Minimum direct gap and ionisation energy of films with (0001) faces

The table lists the minimum direct gap and ionisation energy of 11 films with (0001) faces, as calculated with r2SCAN in VASP.

| crystal | crystal structure | film | minimum direct gap (eV) | ionisation energy (eV) |
|---|---|---|---|---|
| La2O3(0001) | P-3m1 | 6.0 Å | 4.514 | 5.795 |
| LaOF(0001) | R-3m | 6.7 Å | 5.074 | 5.780 |
| Ge(0001) | P6_3/mmc | 6.7 Å, H-capped | 1.022 | 4.711 |
| Y2O3(0001) | P-3m1 | 5.8 Å | 4.738 | 6.639 |
| BeF2(0001) | P3_121 | 8.8 Å | 8.028 | 10.164 |
| Si3N4(0001) | P6_3/m | 7.3 Å | 2.373 | 5.949 |
| SiGe(0001) | P-6m2 | 12.9 Å, H-capped | 1.094 | 4.486 |
| SiO2(0001) | P3_221 | 5.5 Å | 4.317 | 8.595 |
| Si2Ge2Br(0001) | – | 13 Å, H-capped, Br at the surface | 0.912 | 5.624 |
| SiSn(0001) | P-6m2 | 7.0 Å, H-capped | 0.740 | 4.640 |
| MgTiO3(0001) | R-3 | 13.9 Å | 4.045 | 6.011 |

A larger minimum direct gap is in general accompanied by a higher ionisation energy. One departure is seen for LaOF(0001), whose minimum direct gap of 5.074 eV is larger than the 4.317 eV of SiO2(0001), while its ionisation energy of 5.780 eV is lower than the 8.595 eV of SiO2(0001). Values of ionisation energy extend from 4.486 eV, calculated for SiGe(0001), up to 10.164 eV, calculated for BeF2(0001). A mean ionisation energy of 4.940 eV is found for the 3 crystals that contain germanium. The others average 6.697 eV.